For 6 crystals of space group Pmma, the lattice parameter a, band gap and formation energy are given in the following table. The values were obtained from calculations with vdW-DF-cx in SIESTA.

| crystal | a (Å) | band gap (eV) | formation energy (eV/atom) |
|---|---|---|---|
| Ni3AuSn4 | 5.24 | 0.0 | -0.15 |
| Ag3AuSn4 | 5.58 | 0.0 | 0.01 |
| TaSbO5 | 3.92 | 0.0 | -1.98 |
| Cu3AuSn4 | 5.24 | 0.0 | 0.01 |
| ZnCdSnO4 | 6.19 | 0.3 | -1.55 |
| HfSiO4 | 5.60 | 4.6 | -3.00 |

The smallest lattice parameter a in this set, 3.92 Å, belongs to TaSbO5, and the largest lattice parameter a, 6.19 Å, belongs to ZnCdSnO4. As a rule, crystals with a larger band gap are seen to have a larger lattice parameter a as well, although there are exceptions. The trend does not hold everywhere. Compared with ZnCdSnO4, HfSiO4 has a larger band gap (4.6 eV against 0.3 eV), but its lattice parameter a is smaller (5.60 Å against 6.19 Å).